**Volume per atom, effective hole mass and density of crystals of space group Cmc2_1**

The table lists the volume per atom, effective hole mass and density of 11 crystals of space group Cmc2_1. All values were calculated with LDA in VASP 6.6.1.

```
crystal     volume per atom (Å³)  hole mass (mₑ)  density (g/cm³)
LuTaO4                     12.65             1.8             9.19
CsHgSbSe3                  29.75             0.4             6.44
CsHgSbSe2S                 29.08             0.5             6.14
Ba2InSbSe5                 28.57             0.5             5.85
CsHgSbS3                   27.37             0.7             5.58
MgZn2O3                    11.45             0.8             4.91
MgZrTiO5                   12.03             1.1             4.20
Si3GeC2                    13.01             0.6             3.85
K2Se3                      27.34             0.9             3.83
Si2N2O                     11.83             2.4             2.81
Li2SiO3                     9.41             2.3             2.65
```

The effective hole mass ranges from 0.4 mₑ for CsHgSbSe3 to 2.4 mₑ for Si2N2O. In most cases, a larger effective hole mass goes with a smaller volume per atom. The trend does not hold for LuTaO4 relative to MgZn2O3. The effective hole mass is larger for LuTaO4 (1.8 mₑ) than for MgZn2O3 (0.8 mₑ). The volume per atom of LuTaO4 (12.65 Å³) is nonetheless larger than that of MgZn2O3 (11.45 Å³). Crystals that contain oxygen number 5 in this table. Their mean effective hole mass is 1.7 mₑ, compared with 0.6 mₑ for the others.